Change in volume per atom, distance to the site's neighbours and maximum gap near the Fermi level of yttrium-doped crystals

Below are the change in volume per atom, distance to the site's neighbours and maximum gap near the Fermi level of 15 yttrium-doped crystals. All values come from PBEsol calculations run in GPAW.

| crystal | crystal structure | defect | change in volume (%) | mean distance to neighbours (Å) | max. gap near the Fermi level (eV) |
|---|---|---|---|---|---|
| TiPtGe | half-Heusler | Y-doped, cell of 24 atoms | 2.8 | 2.699 | 0.76 |
| Zr3GeO8 | I-42m | Y-doped, cell of 24 atoms | 2.7 | 2.303 | 4.07 |
| Zr3HfO8 | Pmm2 | Y-doped, cell of 24 atoms | 2.1 | 2.238 | 4.08 |
| ZrSe2 | Pca2_1 | Y-doped, cell of 24 atoms | 1.6 | 2.846 | 0.56 |
| Zr3HfS8 | Pm | Y-doped, cell of 24 atoms | 1.6 | 2.713 | 0.93 |
| ZrO2 | Ccce | Y-doped, +2% biaxial strain in the (110) plane, cell of 24 atoms | 0.8 | 2.270 | 4.11 |
| Sr2Ca2SiGe | Pmn2_1 | Y-doped, cell of 24 atoms | -0.6 | 2.934 | 0.37 |
| La2SO2 | P-3m1 | Y-doped, cell of 30 atoms | -1.4 | 2.274 | 2.95 |
| La2O3 | P-3m1 | Y-doped, cell of 30 atoms | -1.5 | 2.410 | 3.80 |
| LaCuO2 | R-3m | Y-doped, cell of 32 atoms | -2.0 | 2.301 | 2.37 |
| CaCl2 | Pnnm | Y-doped, cell of 24 atoms | -2.1 | 2.697 | 4.88 |
| LaCO | C2/m | Y-doped, cell of 24 atoms | -2.4 | 2.290 | 2.83 |
| SrH2 | fluorite | Y-doped, cell of 48 atoms | -2.6 | 2.274 | 0.35 |
| BaF2 | fluorite | Y-doped, cell of 24 atoms | -4.0 | 2.308 | 5.93 |
| SrC2S2N2 | C2/c | Y-doped, cell of 28 atoms | -4.4 | 2.380 | 2.96 |

At 2.8 %, the change in volume per atom of Y-doped TiPtGe is the largest in the table. The smallest is that of Y-doped SrC2S2N2, at -4.4 %. No clear connection between the distance to the site's neighbours and the change in volume per atom appears in these data. Splitting the table gives a mean change in volume per atom of 1.8 % for the 5 crystals that contain zirconium and -1.8 % for all others.